The table below lists 10 elemental crystals. For each crystal it gives the volume per atom and density. All values were calculated with PBE in VASP.

```
crystal     volume per atom (Å³)  density (g/cm³)
S (P4mm)                    27.0              2.0
B (P4_3)                     7.9              2.3
N (fcc)                      7.6              3.1
Ag (Im-3m)                  25.3              7.1
Sn (Fmmm)                   27.4              7.2
Yb (bcc)                    34.3              8.4
Mo (fcc)                    16.1              9.9
Ru (Cmce)                   14.5             11.6
W (C2/c)                    17.4             17.6
Ir (P6_2)                   16.4             19.5
```

Next, compare the density with the volume per atom. In this table, the two show no clear relation. We can compute density from two numbers. The first is the mean atomic mass in u. The second is the volume per atom in Å³. Divide the first by the second and multiply by 1.6605. The result is the density in g/cm³.

PBE usually gives volumes slightly larger than measured ones. So its densities are slightly too low.